This table covers 11 crystals of three elements. Their elastic constant C33 and volume per atom were obtained from calculations with PBE in VASP.

| crystal | structure | C33 (GPa) | volume per atom (Å³) |
|---|---|---|---|
| Ta2NbC3 | I4/mmm | 689 | 11.24 |
| NiRuSi2 | P4/mmm | 328 | 12.02 |
| Co2RhRu | P4/mmm | 333 | 12.29 |
| MgHgO2 | P3m1 | 199 | 14.99 |
| Hf2NiRu | P4/mmm | 244 | 16.58 |
| Si6SnC | R3m | 180 | 19.07 |
| Y2ZnPt | P4/mmm | 108 | 22.16 |
| Hf3PtS8 | R-3m | 74 | 22.33 |
| Al2SbP | P-4m2 | 97 | 25.19 |
| MgZnSe2 | R3m | 91 | 25.24 |
| Sn4PbSe5 | I4/mmm | 121 | 28.24 |

On the whole, the volume per atom falls as the elastic constant C33 rises, though the trend admits exceptions. One departure from the trend concerns Sn4PbSe5 and Hf3PtS8. The elastic constant C33 is 121 GPa for Sn4PbSe5 and 74 GPa for Hf3PtS8, while the volume per atom is 28.24 Å³ and 22.33 Å³ respectively, so the volume per atom of Sn4PbSe5 is larger. The elastic constant C33 is highest for Ta2NbC3, with 689 GPa, and lowest for Hf3PtS8, with 74 GPa.